Table of minimum direct gap and electronic permittivity: crystals of four elements

We calculated the minimum direct gap and electronic permittivity of 7 crystals of four elements with r2SCAN+D3(BJ) in the unnamed code and give the results in the table. Structural relaxation was done first, with r2SCAN, and the calculations here were run on the resulting structures.

\begin{tabular}{lrrr}
\hline
crystal & structure & minimum direct gap (eV) & electronic relative permittivity \\
\hline
ZnAlGaO4 & R3m & 2.525 & 3.6 \\
K2BiSbO4 & C2 & 2.095 & 3.8 \\
Na2BiSbO4 & C2 & 1.525 & 4.4 \\
Cs2BiSbO4 & C2 & 2.667 & 3.5 \\
InGaZnO4 & R3m & 1.766 & 4.1 \\
Ag2BiSbO4 & C2 & 1.349 & 5.6 \\
ScZnGaO4 & R3m & 2.938 & 4.0 \\
\hline
\end{tabular}

As a tendency, the crystals with the higher electronic permittivities are those with the smaller minimum direct gaps, with some exceptions. Compare ScZnGaO4 and ZnAlGaO4: the electronic permittivity is 4.0 for ScZnGaO4 and 3.6 for ZnAlGaO4, while the minimum direct gap is 2.938 eV and 2.525 eV. So here the higher electronic permittivity goes with the larger minimum direct gap. Of the crystals in the table, ScZnGaO4 has the largest minimum direct gap, 2.938 eV, and Ag2BiSbO4 the smallest, 1.349 eV.